For 9 crystals of space group P2/m that contain oxygen, the band gaps were calculated with LAK, using VASP, and the results are collected in the following table. All structures used here had been relaxed beforehand, with PBE. The mean atomic mass is included for reference. It is fixed by the formula and does not come from the calculations.

<table>
<tr><th>crystal</th><th>band gap (eV)</th><th>mean atomic mass (u)</th></tr>
<tr><td>ReWMoO9</td><td>0.000</td><td>50.8</td></tr>
<tr><td>Nb3WO8</td><td>0.000</td><td>49.2</td></tr>
<tr><td>Hf2TiTaO8</td><td>0.000</td><td>59.5</td></tr>
<tr><td>Hf2TiVO8</td><td>0.830</td><td>48.6</td></tr>
<tr><td>AlInCu2O4</td><td>1.393</td><td>41.6</td></tr>
<tr><td>InCu2BiO4</td><td>1.707</td><td>64.4</td></tr>
<tr><td>ScGaSnO5</td><td>2.889</td><td>39.2</td></tr>
<tr><td>YScO3</td><td>4.134</td><td>36.4</td></tr>
<tr><td>Mg7ZnO8</td><td>4.640</td><td>22.7</td></tr>
</table>

On the whole, a larger band gap is accompanied by a lower mean atomic mass, though some exceptions occur. The trend does not hold for InCu2BiO4 and Nb3WO8: although InCu2BiO4 has the larger band gap of the two (1.707 eV against 0.000 eV), its mean atomic mass of 64.4 u is higher than the 49.2 u of Nb3WO8.